Listed below are 8 crystals that contain silicon with their maximum zone-centre phonon frequency without LO shift, linear thermal expansion coefficient at 300 K and bulk modulus, as computed with PBEsol in VASP.

| crystal | structure | max. phonon at Γ, no LO shift (cm⁻¹) | linear thermal expansion at 300 K (×10⁻⁶/K) | bulk modulus (GPa) |
|---|---|---|---|---|
| SiO2 | P4_32_12 | 1184.47 | 28.3 | 14 |
| Si7Sn | R3m | 487.91 | 2.9 | 82 |
| HfNiSi | half-Heusler | 311.16 | 6.9 | 168 |
| HfSiO | P4/nmm | 529.27 | 11.3 | 191 |
| NbSi | Cmcm | 461.34 | 7.7 | 198 |
| BaSiF6 | R-3m | 708.98 | 19.3 | 61 |
| SiGe3 | P-4m2 | 391.60 | 5.1 | 74 |
| TaPdSi | Pnma | 403.28 | 7.7 | 224 |

The highest and lowest values of the maximum zone-centre phonon frequency without LO shift are those of SiO2 (1184.47 cm⁻¹) and HfNiSi (311.16 cm⁻¹). Crystals with a higher maximum zone-centre phonon frequency without LO shift generally have a larger linear thermal expansion coefficient at 300 K as well. Although Si7Sn has a higher maximum zone-centre phonon frequency without LO shift than HfNiSi (487.91 cm⁻¹ and 311.16 cm⁻¹), its linear thermal expansion coefficient at 300 K of 2.9 ×10⁻⁶/K is smaller than the 6.9 ×10⁻⁶/K of HfNiSi.